This table collects the calculated change in volume per atom and distance to the site's neighbours of 8 point defects in crystals that contain oxygen. All values come from PBE calculations carried out in VASP 6.6.1.

\begin{tabular}{lrrrr}
\hline
crystal & crystal structure & defect & change in volume (\%) & mean distance to neighbours (Å) \\
\hline
YFe3B4O12 & R32 & Co-doped, cell of 40 atoms & -1.74 & 1.943 \\
Ag2O & Pn-3m & N-doped, cell of 24 atoms & -1.19 & 2.016 \\
HfSnPb2O6 & Amm2 & 8.33\% N & 1.14 & 2.159 \\
AlGaIn2O6 & P-6m2 & Sn-doped, cell of 30 atoms & 1.27 & 2.140 \\
Sr3Ti2O7 & I4/mmm & 14.3\% N & 1.42 & 2.019 \\
ZrO2 & C2/m & 12.5\% Y & 2.44 & 2.263 \\
MgZnO2 & R-3m & Sb-doped, −1.6\% biaxial strain in the (0001) plane, cell of 28 atoms & 3.74 & 2.272 \\
Al2O3 & R-3c & Cl-doped, cell of 40 atoms & 5.76 & 2.247 \\
\hline
\end{tabular}

The changes in volume per atom and distances to the site's neighbours broadly rise together: crystals with a larger change in volume per atom mostly show a larger distance to the site's neighbours. Compare Sr3Ti2O7 with 14.3% N with HfSnPb2O6 with 8.33% N: the change in volume per atom is 1.42 % for Sr3Ti2O7 with 14.3% N and 1.14 % for HfSnPb2O6 with 8.33% N, so larger for Sr3Ti2O7 with 14.3% N, whereas the distance to the site's neighbours of Sr3Ti2O7 with 14.3% N, 2.019 Å, is smaller than that of HfSnPb2O6 with 8.33% N, 2.159 Å.